Calculated maximum atomic spin moment and maximum gap near the Fermi level of point defects in crystals that contain zinc

Below are the maximum atomic spin moment and maximum gap near the Fermi level of 12 point defects in crystals that contain zinc. None of these numbers comes from experiment. They were all calculated in SIESTA 5.4.2 at the WC level. Keep in mind where the structures come from. They were relaxed earlier with PBE.

```
crystal    crystal structure                                                                 defect  max. spin moment of an atom (μB)  max. gap near the Fermi level (eV)
Mg7ZnO8                 P2/m                             Mg vacancy (site 2 of 5), cell of 31 atoms                              0.28                                 3.5
Mg3ZnO4                 Cmmm                             Mg vacancy (site 1 of 2), cell of 31 atoms                              0.18                                 3.1
MgZnO2                  R-3m                                           Mg vacancy, cell of 31 atoms                              0.21                                 2.1
ZnGa2O4               spinel                                           Zn vacancy, cell of 27 atoms                              0.45                                 2.0
MgZnSe2                 P3m1                                           Zn vacancy, cell of 35 atoms                              0.37                                 1.6
MgZnSn2O6                 R3                             Sn vacancy (site 2 of 2), cell of 39 atoms                              0.56                                 1.4
MgZnAl4O8              F-43m                                       H interstitial, cell of 29 atoms                              0.57                                 1.2
LaZnPO                P4/nmm  Zn vacancy, −2.4% biaxial strain in the (001) plane, cell of 31 atoms                              0.00                                 1.0
Mg2ZnO3                 Immm                                                               6.67% As                              0.50                                 1.0
Mg2ZnCdO4               P3m1                                           Zn vacancy, cell of 31 atoms                              0.44                                 1.0
ZnO                rock salt                                           Zn vacancy, cell of 31 atoms                              0.15                                 0.9
MgZn2O3                 P3m1  Au-doped, +0.75% biaxial strain in the (0001) plane, cell of 24 atoms                              0.36                                 0.5
```

Start with the extremes. The Mg vacancy in Mg7ZnO8 has the largest maximum gap near the Fermi level in the table, at 3.5 eV. Au-doped MgZn2O3 has the smallest, at 0.5 eV. Look at the maximum gap near the Fermi level and maximum atomic spin moment columns side by side. No clear trend appears in this set.